### Worked example: electron affinity, ionisation energy, band gap and surface energy of films that contain gallium

The table below lists the calculated electron affinity, ionisation energy, band gap and surface energy of 10 films that contain gallium, obtained with PBE in Quantum ESPRESSO.

| crystal | crystal structure | film | electron affinity (eV) | ionisation energy (eV) | band gap (eV) | surface energy (J/m²) |
|---|---|---|---|---|---|---|
| Al2GaIn2Sb5(11-20) | R3m | 6.8 Å | 4.5 | 4.728 | 0.21 | 0.432 |
| GaIn2N3(100) | I-4m2 | 5.2 Å | 4.7 | 5.151 | 0.46 | 1.412 |
| GaInAsP(010) | Pmc2_1 | 21.5 Å | 4.2 | 4.808 | 0.57 | 0.472 |
| AlGa2In3As3P3(10-10) | P31m | 18.5 Å | 4.1 | 4.753 | 0.68 | 0.336 |
| AlGaSbAs(010) | Cm | 10.5 Å | 4.0 | 4.859 | 0.84 | 0.460 |
| GaInAs2(11-20) | R3m | 8.4 Å | 4.0 | 4.940 | 0.92 | 0.440 |
| AlGaCu2O4(010) | C2/m | 5.9 Å | 3.9 | 4.823 | 0.96 | 0.962 |
| GaInSbP(11-20) | P3m1 | 4.3 Å | 3.8 | 5.226 | 1.43 | 0.192 |
| Ga2InAsP2(100) | Imm2 | 4.0 Å | 3.6 | 5.375 | 1.78 | 0.458 |
| ScGaO3(11-20) | R-3 | 10.4 Å | 3.5 | 6.554 | 3.08 | 1.240 |

As a rule, though not without exceptions, a larger electron affinity goes with a smaller band gap in this table. Against the tendency, GaIn2N3(100) combines a larger electron affinity than Al2GaIn2Sb5(11-20) (4.7 eV against 4.5 eV) with a band gap that is larger (0.46 eV against 0.21 eV). Averaged over the 7 crystals that contain indium, the electron affinity comes to 4.1 eV, compared with 3.8 eV for the rest.